The table lists the outward shift of the neighbours and maximum atomic spin moment of 15 point defects in crystals that contain oxygen, calculated with PBE in VASP 6.6.1.

| crystal | crystal structure | defect | mean outward shift of neighbours (Å) | max. spin moment of an atom (μB) |
|---|---|---|---|---|
| Al3GaO6 | Cm | Al vacancy (site 3 of 3), cell of 29 atoms | 0.243 | 0.5 |
| Cs2TiGe3O9 | P6_3/m | Ge vacancy, cell of 29 atoms | 0.280 | 0.8 |
| Ga2O3 | R-3c | Ga vacancy, cell of 39 atoms | 0.173 | 0.4 |
| MgO | I4/mmm | Mg vacancy, −1.2% biaxial strain in the (001) plane, cell of 31 atoms | 0.097 | 0.2 |
| CdAl2O4 | spinel | Cd vacancy, cell of 27 atoms | 0.034 | 0.4 |
| ScIn3O6 | R3 | In vacancy (site 3 of 3), cell of 29 atoms | 0.235 | 0.5 |
| TaAlPb2O6 | P4/mmm | O vacancy (next to 2 Ta), cell of 29 atoms | 0.037 | 0.0 |
| MgZnRh4O8 | F-43m | Rh vacancy, cell of 27 atoms | 0.173 | 0.2 |
| LiGeBO4 | I-4 | B vacancy, cell of 34 atoms | 0.152 | 0.5 |
| SrTiO3 | cubic perovskite | Ti-on-Sr antisite, cell of 40 atoms | -0.049 | 1.5 |
| YSc3O6 | R3 | Sc vacancy (site 1 of 3), cell of 39 atoms | 0.284 | 0.4 |
| Li2V3MnO8 | R3m | O vacancy (next to 1 Mn and 3 V), cell of 27 atoms | -0.020 | 4.2 |
| KLiTa2O6 | Pmm2 | Ta vacancy, cell of 29 atoms | 0.347 | 0.4 |
| Al2O3 | R-3 | Al vacancy (site 2 of 3), cell of 39 atoms | 0.126 | 0.3 |
| Mg3ZnO4 | P-42m | Mg vacancy (site 2 of 2), −1% biaxial strain in the (001) plane, cell of 31 atoms | 0.253 | 0.3 |

Here maximum atomic spin moment and outward shift of the neighbours vary without a clear connection. Of all entries, the Ta vacancy in KLiTa2O6 has the largest outward shift of the neighbours, at 0.347 Å, and the Ti-on-Sr antisite in SrTiO3 the smallest, at -0.049 Å.